# Crystals of the CdI2 type: volume per atom, lattice parameter c and density

None of the numbers in this table were measured. They are the volume per atom, lattice parameter c and density of 7 crystals of the CdI2 type, computed with MACE-MPA-0 in MACE. Unlike the other columns, the mean atomic mass requires no calculation of the crystal. The formula alone fixes it.

| crystal | volume per atom (Å³) | c (Å) | density (g/cm³) | mean atomic mass (u) |
|---|---|---|---|---|
| Rh2Ir | 14.21 | 6.661 | 15.5 | 132.7 |
| CoCu2 | 11.56 | 6.316 | 8.9 | 62.0 |
| BaSi2 | 25.69 | 5.251 | 4.2 | 64.5 |
| SrSi2 | 23.32 | 5.051 | 3.4 | 47.9 |
| Al2Si | 15.51 | 6.648 | 2.9 | 27.3 |
| CaSi2 | 21.16 | 4.867 | 2.5 | 32.1 |
| MgSi2 | 19.14 | 4.821 | 2.3 | 26.8 |

No crystal here exceeds Rh2Ir in lattice parameter c, which reaches 6.661 Å, and none falls below MgSi2, at 4.821 Å. The lattice parameter c and the density are broadly linked, in that crystals with a larger lattice parameter c mostly show a higher density. One exception is Al2Si. Its lattice parameter c of 6.648 Å is larger than the 5.251 Å of BaSi2, but its density, at 2.9 g/cm³, is lower than that of BaSi2, at 4.2 g/cm³. In the series MgSi2 4.821 Å, CaSi2 4.867 Å, SrSi2 5.051 Å, BaSi2 5.251 Å, only one element changes, moving down a group of the periodic table, and the lattice parameter c rises at every step.